Results for crystals of space group P4mm that contain nitrogen: shear modulus and lattice parameter a

The table lists the shear modulus and lattice parameter a of 9 crystals of space group P4mm that contain nitrogen, calculated with PBEsol in Quantum ESPRESSO.

| crystal | shear modulus (GPa) | a (Å) |
|---|---|---|
| ScAl2GaN4 | 171.59 | 3.0007 |
| ZrTi2TaN4 | 168.74 | 3.0784 |
| ZrTi2NbN4 | 169.75 | 3.0797 |
| ScAl2InN4 | 144.45 | 3.0946 |
| ZrHfTi2N4 | 171.39 | 3.1125 |
| YSc2InN4 | 119.57 | 3.2640 |
| CaTaNO2 | 59.30 | 3.8549 |
| SrTaNO2 | 89.97 | 3.9595 |
| BaTaNO2 | 96.21 | 4.0439 |

Of all entries, BaTaNO2 has the largest lattice parameter a, 4.0439 Å, and ScAl2GaN4 the smallest, 3.0007 Å. Most crystals with a larger lattice parameter a show a lower shear modulus, although the pattern is not strict. The tendency does not hold for ZrHfTi2N4 and ZrTi2TaN4. With 3.1125 Å against 3.0784 Å, ZrHfTi2N4 leads in lattice parameter a, while its shear modulus of 171.39 GPa is higher than the 168.74 GPa of ZrTi2TaN4. BaTaNO2 and CaTaNO2 also break the tendency: BaTaNO2 has the larger lattice parameter a, 4.0439 Å compared with 3.8549 Å, while its shear modulus of 96.21 GPa is higher than the 59.30 GPa of CaTaNO2. A mean lattice parameter a of 3.9528 Å holds for the 3 crystals that contain oxygen, and a mean of 3.1050 Å for all others. The series CaTaNO2 3.8549 Å, SrTaNO2 3.9595 Å, BaTaNO2 4.0439 Å changes only one element, down its group, and the lattice parameter a increases each time.